# Densities of crystals of two elements

For this exercise we computed the densities of 10 crystals of two elements with TM, using VASP, and collected the results in the following table. The mean atomic mass is included for comparison. It follows from the formula rather than from any calculation.

```json
[
  {"crystal": "TaAu (P4/nmm)", "mean atomic mass (u)": 188.96, "density (g/cm³)": 18.137},
  {"crystal": "ZnTe (rock salt)", "mean atomic mass (u)": 96.49, "density (g/cm³)": 7.101},
  {"crystal": "BP (wurtzite)", "mean atomic mass (u)": 20.89, "density (g/cm³)": 3.026},
  {"crystal": "InSb (wurtzite)", "mean atomic mass (u)": 118.29, "density (g/cm³)": 5.712},
  {"crystal": "CuPt2 (I4/mmm)", "mean atomic mass (u)": 151.24, "density (g/cm³)": 18.148},
  {"crystal": "CaTe (NiAs type)", "mean atomic mass (u)": 83.84, "density (g/cm³)": 4.335},
  {"crystal": "AlMo3 (Fm-3m)", "mean atomic mass (u)": 78.71, "density (g/cm³)": 8.575},
  {"crystal": "VS (WC type)", "mean atomic mass (u)": 41.50, "density (g/cm³)": 5.315},
  {"crystal": "Al7Pd3 (Im-3m)", "mean atomic mass (u)": 50.81, "density (g/cm³)": 5.145},
  {"crystal": "W2Ge (P-31m)", "mean atomic mass (u)": 146.77, "density (g/cm³)": 13.350}
]
```

On the whole, the mean atomic mass rises along with the density: where the density is higher, the mean atomic mass is usually higher too. You can see an exception in AlMo3 and InSb: AlMo3 has the higher density of the two, 8.575 g/cm³ compared with 5.712 g/cm³, and still its mean atomic mass (78.71 u) is lower than that of InSb (118.29 u). For InSb, the heavier atoms are outweighed by the room they take up, with a volume per atom of 34.39 Å³ against 15.24 Å³ for AlMo3. Dividing mass by volume per atom then gives InSb the lower density. The density ranges from 3.026 g/cm³ for BP up to 18.148 g/cm³ for CuPt2.